**Calculated shear modulus, elastic constant C13 and elastic constant C44 for crystals that contain zinc**

This table holds calculated values of the shear modulus, elastic constant C13 and elastic constant C44 for 6 crystals that contain zinc. The calculations were done in GPAW 26.7.0 at the PBE level. Unlike the other columns, the mean atomic mass needs no calculation of the crystal. The formula fixes it.

```
crystal           shear modulus (GPa)  C13 (GPa)  mean atomic mass (u)  C44 (GPa)
ZnBe5 (P6/mmm)                  93.87      25.86                    18        102
Mg3ZnO4 (P3m1)                  46.29      74.66                    25         42
Zn2TeSe (R3m)                   24.54      28.13                    84         21
ZnSiO3 (R-3)                    59.88      80.45                    28         21
ZnCl2 (I-42d)                    5.30       8.43                    45          9
ScZnInC2 (P-4m2)                31.28      37.60                    50          8
```

- Crystals with a higher mean atomic mass mostly have a lower shear modulus, although this is a tendency rather than a strict rule.
- An exception appears with Zn2TeSe and ZnCl2. The shear modulus of Zn2TeSe is higher (24.54 GPa, against 5.30 GPa for ZnCl2), even though Zn2TeSe has the higher mean atomic mass (84 u, against 45 u).
- ZnBe5 has the highest shear modulus of the table, 93.87 GPa. At the other end is ZnCl2, with 5.30 GPa.